# Table of change in volume per atom and maximum gap near the Fermi level for point defects in crystals that contain germanium

For 8 point defects in crystals that contain germanium, the change in volume per atom and maximum gap near the Fermi level given below were calculated with PBEsol using GPAW 26.7.0.

| crystal | crystal structure | defect | change in volume (%) | max. gap near the Fermi level (eV) |
|---|---|---|---|---|
| GeS | Pnma | As-doped, cell of 32 atoms | 0.01 | 0.60 |
| Si5Ge | P2/m | 5% B | −3.95 | 0.28 |
| GeTe | R3m | S-doped, cell of 32 atoms | −1.11 | 0.36 |
| GeC | P6_3mc | 6.25% N, −2% biaxial strain in the (0001) plane | 0.16 | 0.90 |
| Ge3N4 | P6_3/m | 6.25% C | 1.06 | 1.14 |
| Si3Ge2 | C2/m | Ga-doped, cell of 30 atoms | 0.10 | 0.31 |
| Si3GeO8 | C2 | Sn-doped, cell of 24 atoms | 3.71 | 3.87 |
| SiGe | R3m | 6.25% P, +0.5% biaxial strain in the (0001) plane | −0.56 | 0.33 |

The maximum gap near the Fermi level ranges from 0.28 eV for Si5Ge with 5% B to 3.87 eV for Sn-doped Si3GeO8. Where the maximum gap near the Fermi level is larger, the change in volume per atom is usually larger too. Take S-doped GeTe and Ga-doped Si3Ge2. The maximum gap near the Fermi level of S-doped GeTe is larger, 0.36 eV against 0.31 eV, but its change in volume per atom, −1.11 %, is smaller than that of Ga-doped Si3Ge2, 0.10 %.